# Calculated maximum atomic spin moment and distance to the site's neighbours of point defects in crystals that contain cobalt

The following table gives calculated values of the maximum atomic spin moment and distance to the site's neighbours for 11 point defects in crystals that contain cobalt. All calculations were carried out with PBEsol in VASP 6.6.1.

| crystal | crystal structure | defect | max. spin moment of an atom (μB) | mean distance to neighbours (Å) |
|---|---|---|---|---|
| Co4SiGe3 | R3 | 25% Fe, −1% biaxial strain in the (0001) plane | 0.6 | 2.5867 |
| KIn9Co2 | P6/mmm | Fe-doped, cell of 24 atoms | 0.8 | 2.7131 |
| AlCo2Ni | I4/mmm | Pt-doped, cell of 32 atoms | 1.2 | 2.5543 |
| CoRh | R-3m | Ni-doped, cell of 32 atoms | 1.7 | 2.5885 |
| Co2Rh | P3m1 | 25% Ni | 1.8 | 2.5337 |
| CoNiPd | P3m1 | 11.1% Ag | 1.8 | 2.6353 |
| FeCo | P3m1 | 8.33% Ni | 2.2 | 2.4577 |
| Fe7Co | Im-3m | Ru-doped, cell of 32 atoms | 2.3 | 2.4648 |
| Fe4CoNiPt2 | Amm2 | 12.5% Ga | 2.6 | 2.5664 |
| MnGaCo2 | Heusler | Ge-doped, cell of 32 atoms | 2.7 | 2.4196 |
| Fe5Co4Ni | Cmmm | 10% Mn | 3.1 | 2.4324 |

The distance to the site's neighbours ranged from 2.4196 Å for Ge-doped MnGaCo2 to 2.7131 Å for Fe-doped KIn9Co2. As a tendency, the distance to the site's neighbours decreased across the table as the maximum atomic spin moment increased.

An exception was found in CoNiPd with 11.1% Ag and Pt-doped AlCo2Ni. Although the maximum atomic spin moment was larger for CoNiPd with 11.1% Ag (1.8 μB) than for Pt-doped AlCo2Ni (1.2 μB), the distance to the site's neighbours of CoNiPd with 11.1% Ag was larger: 2.6353 Å against 2.5543 Å. The mean distance to the site's neighbours was 2.4803 Å for the 4 crystals that contain iron and 2.5759 Å for the others.